Band gap, formation energy and lattice parameter a of crystals of space group P3m1 that contain tellurium

Below are 8 crystals of space group P3m1 that contain tellurium with their band gap, formation energy and lattice parameter a. We computed them with AM05, using VASP 6.6.1.

```
crystal      band gap (eV)  formation energy (eV/atom)  a (Å)
InAuTe2               0.00                       -0.16  4.554
Cd3Te2Se              0.31                       -0.46  4.517
Cd6TeSeS4             0.00                       -0.53  4.241
Zn3Te2Se              0.64                       -0.48  4.210
Mg6TeSeS4             1.27                       -1.19  4.135
AlAgTe2               0.00                       -0.20  4.042
CoPd3Te2Se2           0.00                       -0.26  3.922
Zn6TeSeS4             0.25                       -0.64  3.915
```

Crystals with a larger band gap mostly have a lower formation energy. Cd3Te2Se and Cd6TeSeS4 break the trend. With 0.31 eV, the band gap of Cd3Te2Se is larger than the 0.00 eV of Cd6TeSeS4. The formation energy of Cd3Te2Se is higher, though: -0.46 eV/atom against -0.53 eV/atom.